**Crystals of two elements: heat capacity at 300 K, shear modulus, volume per atom and Grüneisen parameter**

This screening covers 13 crystals of two elements. For each crystal, the heat capacity at 300 K, shear modulus, volume per atom and Grüneisen parameter were computed at the PET-OMAD-S level using UPET 0.3.1.

\begin{tabular}{lrrrrr}
\hline
crystal & structure & isobaric heat capacity at 300 K (J/(K·mol of atoms)) & shear modulus (GPa) & volume per atom (Å³) & Grüneisen parameter at 300 K \\
\hline
GeO2 & I-42d & 17.80 & 20.0 & 16.13 & 0.043 \\
MoP & I4\_1md & 21.54 & 89.9 & 14.15 & 1.591 \\
Al2Ru & Fddd & 21.83 & 96.1 & 13.69 & 1.607 \\
Al2Pd & antifluorite & 22.85 & 44.6 & 17.03 & 1.040 \\
VAs & NiAs type & 22.95 & 97.9 & 14.68 & 1.659 \\
RuSe2 & Pa-3 & 23.19 & 100.9 & 17.24 & 1.637 \\
CrMo3 & Fm-3m & 23.25 & 88.0 & 14.36 & 1.604 \\
NbMo3 & Cmmm & 23.45 & 80.0 & 15.81 & 1.500 \\
V2In & I4/mmm & 23.55 & 69.0 & 15.56 & 1.454 \\
YNi2 & cubic Laves & 24.27 & 52.5 & 14.71 & 1.991 \\
PtIr3 & Cu3Au type & 24.41 & 198.6 & 14.25 & 2.707 \\
InP & rock salt & 24.48 & 37.9 & 20.36 & 1.923 \\
HfAu2 & I4/mmm & 25.03 & 36.2 & 17.92 & 2.434 \\
\hline
\end{tabular}

The Grüneisen parameter of PtIr3 is the largest in this set, at 2.707. At the other end, GeO2 has a Grüneisen parameter of 0.043. In this table, heat capacity at 300 K and Grüneisen parameter mostly rise together. A few crystals may depart from this. An example against the trend is V2In. Its heat capacity at 300 K of 23.55 J/(K·mol of atoms) exceeds the 21.83 J/(K·mol of atoms) of Al2Ru. Its Grüneisen parameter of 1.454 is nonetheless smaller than that of Al2Ru, which is 1.607.